Using optB88-vdW in VASP, we calculated the Debye temperature and bulk modulus of 8 crystals with the rock-salt structure, and the results are collected in the table below. Unlike the other columns, the mean atomic mass was not calculated but simply read off the chemical formula.

| crystal | elastic Debye temperature (K) | mean atomic mass (u) | bulk modulus (GPa) |
|---|---|---|---|
| ScBi | 228.5 | 126.97 | 60.47 |
| LaBi | 187.5 | 173.94 | 49.91 |
| InN | 480.7 | 64.41 | 161.21 |
| ZrN | 655.5 | 52.62 | 255.05 |
| HfB | 390.9 | 94.65 | 174.13 |
| HfC | 543.1 | 95.25 | 243.47 |
| TiN | 924.3 | 30.94 | 283.21 |
| HfN | 493.3 | 96.25 | 277.30 |

The bulk modulus and the Debye temperature move together for most of these crystals, a higher bulk modulus generally coming with a higher Debye temperature. The comparison of HfB with InN goes against the trend. With 174.13 GPa to 161.21 GPa, HfB has the higher bulk modulus, but with 390.9 K to 480.7 K, its Debye temperature is the lower of the two. The 4 crystals that contain nitrogen have a mean bulk modulus of 244.19 GPa, against 132.00 GPa for the rest.